Calculated minimum optical phonon frequency and mean nearest-neighbour distance for crystals of three elements

Calculations with MACE-MPA-0 in MACE 0.3.16 give the minimum optical phonon frequency and mean nearest-neighbour distance of the 13 crystals of three elements shown in the table.

| crystal | min. optical phonon at Γ (cm⁻¹) | mean nearest-neighbour distance (Å) |
|---|---|---|
| ScAlO3 (R-3c) | -224.8 | 1.926 |
| Bi2TeO6 (R-3) | 93.6 | 2.049 |
| VBiO3 (P4mm) | -99.4 | 2.055 |
| Cr3InN (Pm-3m) | 34.1 | 2.128 |
| SrHfO2 (R3m) | 76.5 | 2.140 |
| CoMoGe (P-62m) | 52.8 | 2.430 |
| NaV2S4 (P2/m) | -90.7 | 2.443 |
| Fe2CoNi (P2/m) | 97.3 | 2.506 |
| FeNi2Pt (P4mm) | 102.3 | 2.546 |
| TaAl6W (C2/m) | 123.2 | 2.631 |
| TiTaRu4 (F-43m) | -68.3 | 2.683 |
| CdAg2Sn (P3m1) | 27.4 | 2.954 |
| CsSnBr3 (cubic perovskite) | 17.9 | 3.186 |

Within this set, the minimum optical phonon frequency does not follow the mean nearest-neighbour distance in any clear way. The mean nearest-neighbour distance hardly separates CoMoGe (2.430 Å) from NaV2S4 (2.443 Å). The minimum optical phonon frequency does: 52.8 cm⁻¹ against -90.7 cm⁻¹. The minimum optical phonon frequency is highest for TaAl6W and lowest for ScAlO3, at 123.2 cm⁻¹ and -224.8 cm⁻¹ respectively. The table of phonon frequencies should be read with one convention in mind: a negative value marks an imaginary frequency. Where such a value occurs, the structure is not stable in this form.